Calculated values of entropy at 298 K and heat capacity at 300 K are reported here for 13 crystals of three elements. They were obtained with UPET 0.3.1 at the PET-OMAD-S level.

| crystal | entropy at 298 K (J/(K·mol of atoms)) | isobaric heat capacity at 300 K (J/(K·mol of atoms)) |
|---|---|---|
| TiTaAl6 (Cmmm) | 23.9 | 22.5 |
| Zr2HfB6 (R-3m) | 13.5 | 16.8 |
| Ba2SnO4 (I4/mmm) | 28.0 | 21.9 |
| Al2SbP (R3m) | 27.5 | 22.0 |
| NaHF2 (R-3m) | 22.3 | 17.8 |
| Y3Zn2Tl (P-3m1) | 44.3 | 24.8 |
| Ca3GeN (Pm-3m) | 31.4 | 23.1 |
| Rb3KF4 (Pm-3m) | 39.6 | 25.1 |
| Mg2HfB6 (R-3m) | 12.6 | 16.4 |
| NaSnP (P6_3mc) | 37.1 | 24.2 |
| Ca3MgGe2 (Pn-3m) | 36.5 | 24.2 |
| Mg8Ge3Sn (Pm-3m) | 32.0 | 23.9 |
| Y3AgIr2 (P-3m1) | 42.6 | 24.6 |

The values of heat capacity at 300 K span the interval between 16.4 J/(K·mol of atoms), for Mg2HfB6, and 25.1 J/(K·mol of atoms), for Rb3KF4. There is a broad tendency for the heat capacity at 300 K to increase with the entropy at 298 K: entries with a higher entropy at 298 K mostly show a higher heat capacity at 300 K. The trend does not hold for Ba2SnO4 and TiTaAl6. The entropy at 298 K is higher for Ba2SnO4 (28.0 J/(K·mol of atoms)) than for TiTaAl6 (23.9 J/(K·mol of atoms)), but the heat capacity at 300 K of Ba2SnO4, 21.9 J/(K·mol of atoms), is lower than the 22.5 J/(K·mol of atoms) of TiTaAl6.